Electron affinity, band gap and ionisation energy for a set of films with (11-20) faces that contain arsenic

The table covers 7 films with (11-20) faces that contain arsenic. Each row gives electron affinity, band gap and ionisation energy as calculated with PBEsol, using GPAW. The structures come from an earlier relaxation with PBE, not with the method used here.

| crystal | crystal structure | film | electron affinity (eV) | band gap (eV) | ionisation energy (eV) |
|---|---|---|---|---|---|
| Al2AsP(11-20) | P3m1 | 7.9 Å | 3.93 | 1.8 | 5.69 |
| GaInAs2(11-20) | P3m1 | 4.2 Å | 3.73 | 1.7 | 5.47 |
| AlIn2AsP2(11-20) | P3m1 | 8.3 Å | 4.00 | 1.3 | 5.34 |
| Ga4SbAsP2(11-20) | – | 8 Å, As at the surface | 3.88 | 1.3 | 5.15 |
| Al2GaAsP2(11-20) | P3m1 | 7.9 Å | 4.30 | 1.2 | 5.49 |
| GaInAsP(11-20) | P3m1 | 6.2 Å | 4.30 | 1.1 | 5.37 |
| Al3SbAs2(11-20) | P3m1 | 8.3 Å | 4.25 | 0.9 | 5.14 |

Al2AsP(11-20) has the largest band gap in the table, 1.8 eV, and Al3SbAs2(11-20) the smallest, 0.9 eV. The electron affinity and the band gap mostly run against each other. A larger electron affinity usually comes with a smaller band gap. Compare Al2GaAsP2(11-20) with Al3SbAs2(11-20). The electron affinity is 4.30 eV for Al2GaAsP2(11-20) and 4.25 eV for Al3SbAs2(11-20). The band gap is 1.2 eV and 0.9 eV. So Al2GaAsP2(11-20) has the larger electron affinity and yet the larger band gap.